Distance to the site's neighbours and substitution energy for a set of bismuth-doped crystals

For 11 bismuth-doped crystals, the table shows the distance to the site's neighbours and substitution energy. These were obtained from SevenNet-l3i5 calculations in SevenNet.

\begin{tabular}{lrrrr}
\hline
crystal & crystal structure & defect & mean distance to neighbours (Å) & substitution energy (eV) \\
\hline
PbTe & rock salt & Bi-doped, cell of 32 atoms & 3.223 & 0.49 \\
KLuS2 & C2/m & Bi-doped, −1.5\% biaxial strain in the (10-10) plane, cell of 36 atoms & 2.978 & 4.50 \\
CdCuGe & Ima2 & Bi-doped, cell of 24 atoms & 2.934 & 0.07 \\
MgTe & wurtzite & Bi-doped, −0.5\% biaxial strain in the (0001) plane, cell of 36 atoms & 2.864 & 1.75 \\
LaZnPO & P4/nmm & Bi-doped, −2.4\% biaxial strain in the (001) plane, cell of 32 atoms & 2.805 & 3.38 \\
TiCoSi & P-62m & Bi-doped, cell of 27 atoms & 2.701 & 2.68 \\
Si & diamond & Bi-doped, cell of 32 atoms & 2.659 & 1.77 \\
BeSe & wurtzite & Bi-doped, −3\% biaxial strain in the (0001) plane, cell of 36 atoms & 2.416 & 3.42 \\
NbC & rock salt & Bi-doped, cell of 32 atoms & 2.323 & 7.23 \\
BaSrZrTiO6 & F-43m & Bi-doped, cell of 40 atoms & 2.205 & 7.30 \\
Zr2TiSiO8 & I-4m2 & Bi-doped, cell of 48 atoms & 2.116 & 7.84 \\
\hline
\end{tabular}

Most crystals with a higher substitution energy have a smaller distance to the site's neighbours. The rule is not strict. The tendency fails for Bi-doped KLuS2 and Bi-doped Si. Of the two, Bi-doped KLuS2 has the higher substitution energy, with 4.50 eV against 1.77 eV. But the distance to the site's neighbours of Bi-doped KLuS2 is larger: 2.978 Å against 2.659 Å. Among the crystals, 3 contain oxygen. Their mean substitution energy is 6.17 eV, against 2.74 eV for the rest.